### Films with (11-20) faces: calculated electron affinity and ionisation energy

Calculated values of the electron affinity and ionisation energy for 13 films with (11-20) faces are summarized below. The calculations used PBE as implemented in CP2K. The geometries were taken from a preceding relaxation with PBEsol.

```
crystal            crystal structure             film  electron affinity (eV)  ionisation energy (eV)
BaLiBi(11-20)                  P-6m2           12.1 Å                    2.85                     2.9
LuScNi2Sb2(11-20)                R3m            8.6 Å                    3.57                     3.6
CaCuP(11-20)                P6_3/mmc            8.0 Å                    2.89                     3.7
Al3AsN2(11-20)                  P3m1            8.2 Å                    3.93                     4.0
NbSiC2(11-20)                    R3m            6.4 Å                    4.02                     4.1
SiGe2C(11-20)                   P3m1            8.7 Å                    4.48                     4.6
SnC(11-20)                  wurtzite  5.3 Å, H-capped                    1.65                     4.8
In3Sb2As(11-20)                 P3m1            4.5 Å                    3.70                     4.9
SiGe2Sn(11-20)                   R3m  4.1 Å, H-capped                    3.07                     5.0
Zn2TeS(11-20)                    R3m            4.0 Å                    3.02                     5.7
Cd5Se2S3(11-20)                  R3m            4.2 Å                    3.77                     5.9
ZnCdHgS3(11-20)                 P3m1            8.0 Å                    4.38                     5.9
CsRbTiF6(11-20)                 P3m1           12.1 Å                    3.21                     7.7
```

Within this table, the ionisation energy and the electron affinity show no clear relation. The 3 crystals that contain sulfur have a mean ionisation energy of 5.8 eV, the others one of 4.5 eV. The ionisation energy ranges from 2.9 eV for BaLiBi(11-20) to 7.7 eV for CsRbTiF6(11-20).